Crystals of space group R-3m that contain carbon: calculated density and minimum optical phonon frequency

The table below lists the calculated density and minimum optical phonon frequency of 8 crystals of space group R-3m that contain carbon. All values were obtained with PBE in the unnamed code.

```
crystal	density (g/cm³)	min. optical phonon at Γ (cm⁻¹)
SiC	3.00	199.14
Al4SiC2	2.66	139.98
B13C2	2.44	361.27
Y2CN	5.42	138.67
ScNbC2	5.70	193.09
Nb5C2N3	7.98	90.15
Zr3Ta2C5	9.45	81.53
Hf5C2N3	13.14	74.87
```

In general, the density is lower where the minimum optical phonon frequency is higher, although the trend is not strict. The trend does not hold for SiC and Al4SiC2. Although the minimum optical phonon frequency of SiC, 199.14 cm⁻¹, is higher than that of Al4SiC2, 139.98 cm⁻¹, its density is higher, at 3.00 g/cm³ against 2.66 g/cm³.